**Crystals of space group R-3m: heat capacity at 300 K and shear modulus**

Calculated heat capacity at 300 K and shear modulus are given for 12 crystals of space group R-3m, using PBEsol as implemented in VASP.

```
crystal	isobaric heat capacity at 300 K (J/(K·mol of atoms))	shear modulus (GPa)
Hf2TiB6	15.7	255.3
Sc2TiB6	15.7	225.0
Hf2VB6	16.1	237.6
ZrTa2B6	16.4	227.5
TaNb2B6	16.6	223.7
TiSiN2	16.6	249.2
Nb2MoB6	17.0	197.1
ZrTaC2	18.8	205.4
NaYSe2	24.5	26.6
RbLuSe2	24.7	25.6
K4ZnAs2	24.9	7.9
AgBiS2	25.0	20.8
```

Where the heat capacity at 300 K is higher, the shear modulus is usually lower. An exception is TiSiN2, whose heat capacity at 300 K of 16.6 J/(K·mol of atoms) exceeds that of Sc2TiB6 (15.7 J/(K·mol of atoms)), yet whose shear modulus (249.2 GPa) is higher than that of Sc2TiB6 (225.0 GPa). The 6 crystals that contain boron have a mean shear modulus of 227.7 GPa, the others 89.2 GPa.